The following table gives calculated values for the outward shift of the neighbours and gap between filled and empty levels of 13 point defects in crystals that contain sulfur. All values come from PBEsol calculations performed in GPAW.

```
crystal	crystal structure	defect	mean outward shift of neighbours (Å)	gap between filled and empty levels (eV)
Ga2SeS	–	Ga vacancy (next to 1 Ga and 3 S), sheet, cell of 35 atoms	-0.617	0.00
GeSn2Se4S2	–	Sn-on-Se antisite (site 3 of 4), sheet, cell of 27 atoms	0.245	0.04
Zn2CdHgS4	P3m1	Zn-on-Cd antisite, cell of 32 atoms	-0.146	0.71
In2SeS	–	S-on-Se antisite, sheet, cell of 36 atoms	-0.020	1.76
Mo3Te2S4	–	S vacancy (site 1 of 4), sheet, cell of 26 atoms	-0.031	0.87
Cu2ZnSnS4	I-4	S-on-Sn antisite, cell of 32 atoms	-0.014	0.00
ZnS	zinc blende	S vacancy, cell of 31 atoms	-0.333	2.28
GeS2	I-42d	Ge vacancy, cell of 29 atoms	-0.634	2.15
CdZnS2	P3m1	Cd vacancy (site 2 of 3), cell of 35 atoms	-0.240	0.00
SnPb3TeSe2S	Pmmm	Se vacancy, cell of 31 atoms	-0.074	0.00
GeS	R3m	S vacancy, cell of 31 atoms	-0.152	0.26
Zn7HgTe2S6	P3m1	S vacancy (site 3 of 6), cell of 47 atoms	-0.415	0.00
ZnCdSeS	P3m1	Cd-on-S antisite, cell of 36 atoms	0.070	0.00
```

The outward shift of the neighbours ranges from -0.634 Å for the Ge vacancy in GeS2 to 0.245 Å for the Sn-on-Se antisite in GeSn2Se4S2. Knowing the gap between filled and empty levels of a crystal in the table gives little indication of its outward shift of the neighbours.